Calculated shear modulus and formation energy of crystals that contain indium

For 10 crystals that contain indium we tabulate the shear modulus and formation energy. These are computed results, obtained with PET-MAD-S 1.6+D3(BJ) using UPET 0.3.1.

| crystal | shear modulus (GPa) | formation energy (eV/atom) |
|---|---|---|
| In6TeSe2S3 (Cm) | 15.2 | -0.661 |
| GaIn3Se2S2 (P3m1) | 17.2 | -0.692 |
| LiIn3P2Te2 (P-4m2) | 19.3 | -0.558 |
| In5Sb3P2 (R3m) | 23.0 | -0.214 |
| AlIn6As7 (R3m) | 25.8 | -0.388 |
| InAs (wurtzite) | 26.2 | -0.362 |
| AlGa6InAs4P4 (P1) | 42.2 | -0.476 |
| Al2Ga2InP5 (Cm) | 44.7 | -0.557 |
| Al2GaIn3N6 (Cm) | 82.3 | -0.705 |
| Al4GaInN6 (P1) | 112.1 | -1.249 |

Across the table, the shear modulus does not follow the formation energy in any clear way. The mean formation energy is -0.736 eV/atom among the 5 crystals that contain gallium and -0.437 eV/atom among those that do not. The highest formation energy in the table belongs to In5Sb3P2, at -0.214 eV/atom, and the lowest to Al4GaInN6, at -1.249 eV/atom.